# Transverse speed of sound, minimum optical phonon frequency and Poisson's ratio of crystals that contain niobium

For 9 crystals that contain niobium I calculated the transverse speed of sound, minimum optical phonon frequency and Poisson's ratio with PET-OMat-S+D3(BJ), using UPET. The results are in the table below.

```
crystal	structure	transverse speed of sound (km/s)	min. optical phonon at Γ (cm⁻¹)	Poisson's ratio
TaNbBi2	C2	1.79	36.0	0.3539
NbRuBi	half-Heusler	2.09	162.9	0.3642
TaNbSb2	C2	2.52	62.7	0.3004
BaTa2Nb2O11	R-3m	2.65	-48.6	0.3121
NbRuAs	half-Heusler	2.73	201.3	0.3447
NbGaO4	I-4m2	2.88	124.7	0.3874
TaNbAs2O10	Pm	3.43	44.1	0.2513
TaNb2P3	Cm	3.82	115.4	0.2556
TaNbN2	C2	4.45	165.4	0.2301
```

The highest transverse speed of sound in the table belongs to TaNbN2 (4.45 km/s), the lowest to TaNbBi2 (1.79 km/s). I see a general tendency for a higher Poisson's ratio to go with a lower transverse speed of sound. One exception is NbGaO4: its Poisson's ratio is higher than that of TaNbSb2 (0.3874 against 0.3004), yet its transverse speed of sound is higher (2.88 km/s against 2.52 km/s).

In the phonon table, a negative frequency stands for an imaginary one. Where one appears, the structure is not stable in this form.